### Calculated density of states near the Fermi level, work function and mean nearest-neighbour distance for films that contain platinum

The density of states near the Fermi level, work function and mean nearest-neighbour distance given below were computed for 14 films that contain platinum at the PBE level, with GPAW 26.7.0 used for all runs.

| crystal | crystal structure | film | DOS within 0.2 eV of the Fermi level (states/eV per atom) | work function (eV) | mean nearest-neighbour distance (Å) |
|---|---|---|---|---|---|
| LuPtBi(110) | half-Heusler | 11.8 Å | 0.19 | 3.78 | 2.8253 |
| Ca2ZnPt(010) | Amm2 | 4.2 Å | 0.38 | 2.73 | 2.7013 |
| ZnGa8Pt(010) | – | 12 Å, Ga at the surface | 0.39 | 4.01 | 2.5701 |
| Al6CuPt2(10-10) | P-3m1 | 14.3 Å | 0.41 | 4.29 | 2.5104 |
| ZnGa4PtGe4(010) | – | 12 Å, Ge at the surface | 0.43 | 4.64 | 2.6185 |
| CuPtSn2(010) | Pnnm | 3.6 Å | 0.44 | 4.33 | 2.6520 |
| In2Pt(111) | antifluorite | 14.9 Å | 0.47 | 4.08 | 2.7898 |
| PtTe2(10-10) | – | 10 Å, Te at the surface | 0.48 | 4.85 | 2.6714 |
| TiPtSi2(010) | – | 9 Å, Si at the surface | 0.57 | 4.77 | 2.4268 |
| YGa2Pt2(100) | I4/mmm | 4.1 Å | 0.59 | 4.09 | 2.5253 |
| TiPtSiGe(010) | Pmc2_1 | 13.1 Å | 0.69 | 4.76 | 2.5060 |
| Ti2AuPt(100) | – | 9 Å, Au at the surface | 1.26 | 4.56 | 2.7389 |
| PdPt(11-20) | R-3m | 8.4 Å | 2.06 | 5.07 | 2.7014 |
| Pd3Pt2(001) | – | 10 Å, Pt at the surface | 2.16 | 5.66 | 2.7639 |

Density of states near the Fermi level and work function follow each other loosely: the crystals with a higher density of states near the Fermi level are mostly those with a larger work function. An exception is found for YGa2Pt2(100) and ZnGa4PtGe4(010): YGa2Pt2(100) has the higher density of states near the Fermi level of the two (0.59 states/eV per atom against 0.43 states/eV per atom), yet its work function is smaller (4.09 eV against 4.64 eV). The largest work function in the table is found for Pd3Pt2(001) (5.66 eV), and the smallest work function for Ca2ZnPt(010) (2.73 eV).